**Formation energy, density and mean nearest-neighbour distance of crystals of space group I4mm: calculated values**

Below are 12 crystals of space group I4mm. Their formation energy, density and mean nearest-neighbour distance were computed at the PBEsol level with GPAW. Note on the mass column: it comes from the formula alone, not from the calculations.

\begin{tabular}{lrrrr}
\hline
crystal & formation energy (eV/atom) & density (g/cm³) & mean atomic mass (u) & mean nearest-neighbour distance (Å) \\
\hline
TaNb3Ge4Sn2Sb2 & -0.35 & 9.1 & 102.6 & 2.7330 \\
Cs2Au2I5Cl & -0.94 & 5.8 & 133.0 & 2.8926 \\
CoIrRuSi6 & -0.46 & 6.8 & 57.9 & 2.3680 \\
MnCoPd & 0.10 & 9.7 & 73.4 & 2.4573 \\
BaIn2AgIr & -0.21 & 9.0 & 133.4 & 2.8453 \\
Cu2Au2SnSb & -0.09 & 11.7 & 126.9 & 2.6798 \\
Na4Ag4Te2SeS & -0.54 & 5.5 & 74.1 & 2.8305 \\
InCu2Au2Sn & -0.14 & 11.9 & 125.8 & 2.6801 \\
NiCuRu & 0.17 & 10.4 & 74.4 & 2.5133 \\
Cu8SiGe3 & 0.01 & 7.9 & 62.9 & 2.4206 \\
NbMoO5 & -2.19 & 3.6 & 38.4 & 1.8590 \\
LaRhPb3 & -0.37 & 10.7 & 172.7 & 2.7943 \\
\hline
\end{tabular}

Next we compare the formation energy with the density. Crystals with a higher formation energy mostly have a higher density as well. An exception to the trend: Cu8SiGe3 has a higher formation energy than LaRhPb3 (0.01 eV/atom against -0.37 eV/atom), but a lower density (7.9 g/cm³ against 10.7 g/cm³). Likewise, MnCoPd does not follow the tendency when set beside InCu2Au2Sn. Its formation energy of 0.10 eV/atom is higher than the -0.14 eV/atom of InCu2Au2Sn. Its density of 9.7 g/cm³ is nevertheless lower than the 11.9 g/cm³ of InCu2Au2Sn. Look at the column for the formation energy. Its largest entry, 0.17 eV/atom, is that of NiCuRu. Its smallest entry, -2.19 eV/atom, is that of NbMoO5. Split the table into two groups. The 4 crystals that contain copper have a mean formation energy of -0.01 eV/atom. The others have a mean of -0.62 eV/atom.